**Data set: density of states near the Fermi level and mean nearest-neighbour distance of films that contain zirconium**

Here we report the density of states near the Fermi level and mean nearest-neighbour distance for 12 films that contain zirconium, all calculated with r2SCAN using the unnamed plane-wave code.

```
crystal           crystal structure                     film  DOS within 0.2 eV of the Fermi level (states/eV per atom)  mean nearest-neighbour distance (Å)
ZrPtGe2(100)                 Pmn2_1                    8.1 Å                                                      0.459                                2.582
Zr2Sb(100)                   I4/mmm                   10.2 Å                                                      0.953                                2.924
ZrTi2Ta3Si6(100)                  –  10 Å, Zr at the surface                                                      0.544                                2.583
ScZrHf2Si4(100)                   –  11 Å, Sc at the surface                                                      0.410                                2.601
ZrTaC2(010)                    C2/m                    8.0 Å                                                      0.334                                2.177
ZrTa2C3(10-10)                P-3m1                   11.0 Å                                                      0.256                                2.115
ZrHfNbN3(11-20)                P3m1                    9.5 Å                                                      0.389                                2.132
ZrTiSi2(010)                      –   8 Å, Zr at the surface                                                      0.601                                2.645
ZrWC2(11-20)                  P-6m2                    9.3 Å                                                      0.427                                2.136
Zr2Ta10Si3(101)                   –  10 Å, Zr at the surface                                                      0.617                                2.596
ZrTiN2(11-20)                  R-3m                    7.8 Å                                                      0.469                                2.082
Zr2Au(100)                   I4/mmm                    9.9 Å                                                      0.867                                2.904
```

In most cases, a crystal whose density of states near the Fermi level is higher also has a larger mean nearest-neighbour distance. ZrTiN2(11-20) and ZrTaC2(010) run against this tendency: ZrTiN2(11-20) has the higher density of states near the Fermi level (0.469 states/eV per atom against 0.334 states/eV per atom), yet its mean nearest-neighbour distance is smaller (2.082 Å against 2.177 Å). ZrTa2C3(10-10) shows the lowest density of states near the Fermi level (0.256 states/eV per atom), while Zr2Sb(100) shows the highest (0.953 states/eV per atom).